**Computed volume per atom and density for crystals of space group P6_3/mmc that contain phosphorus**

Using PBE in the unnamed code, we calculated the volume per atom and density of 10 crystals of space group P6_3/mmc that contain phosphorus, and the results are collected in the table below. Unlike the other columns, the mean atomic mass was not calculated but simply read off the chemical formula.

\begin{tabular}{lrrr}
\hline
crystal & mean atomic mass (u) & volume per atom (Å³) & density (g/cm³) \\
\hline
Ca3P & 37.80 & 28.3 & 2.2 \\
TaAu3P & 160.57 & 18.6 & 14.4 \\
Pt2SnP & 134.96 & 18.4 & 12.2 \\
P & 30.97 & 14.7 & 3.5 \\
BaCaP3 & 54.07 & 23.8 & 3.8 \\
ZnMoP & 64.10 & 14.2 & 7.5 \\
CdP3 & 51.33 & 28.2 & 3.0 \\
Ru3P & 83.55 & 13.4 & 10.4 \\
AsP2 & 45.62 & 20.8 & 3.6 \\
GeBP2 & 36.35 & 13.5 & 4.5 \\
\hline
\end{tabular}

The density spans the range from 2.2 g/cm³ for Ca3P to 14.4 g/cm³ for TaAu3P. On the whole, crystals with a higher mean atomic mass also have a higher density, though the rule is not strict.

One pair that breaks the pattern is CdP3 and GeBP2. Although CdP3 has a higher mean atomic mass (51.33 u, compared with 36.35 u for GeBP2), its density is lower (3.0 g/cm³, compared with 4.5 g/cm³). Because density is the mean atomic mass divided by the volume per atom, a looser packing can cancel out heavier atoms. That is what happens with CdP3: its volume per atom is 28.2 Å³, against 13.5 Å³ for GeBP2, so it is the less dense crystal.